## Computed densities of states near the Fermi level of selected crystals of three elements

I calculated the densities of states near the Fermi level for 12 crystals of three elements with r2SCAN, using VASP, and list the results below. I took the structures from an earlier relaxation at the PBEsol level. I did not calculate the mean atomic mass. It follows from the chemical formula.

| crystal | structure | mean atomic mass (u) | DOS within 0.2 eV of the Fermi level (states/eV per atom) |
|---|---|---|---|
| FeCoB2 | P2_1/m | 34.10 | 0.46 |
| CaB3C3 | R3m | 15.51 | 0.34 |
| Fe2PdPt | P4/mmm | 103.30 | 0.57 |
| AlNiRu | Cmcm | 62.25 | 0.87 |
| LuNiC2 | Amm2 | 64.42 | 0.24 |
| TaW2Mo | Cmm2 | 161.15 | 0.36 |
| TaWO5 | Amm2 | 63.54 | 0.41 |
| ZnSiP2 | P4/mmm | 38.85 | 0.38 |
| Cr2NiS4 | C2/m | 41.56 | 0.54 |
| Ni3Au3Sn2 | Pmm2 | 125.55 | 0.55 |
| BaFe3O4 | Cmmm | 46.11 | 0.38 |
| CoAuSn2 | P-3m1 | 123.33 | 0.50 |

I see no clear relation between mean atomic mass and density of states near the Fermi level in this table. Of all entries, AlNiRu shows the highest density of states near the Fermi level (0.87 states/eV per atom) and LuNiC2 the lowest (0.24 states/eV per atom).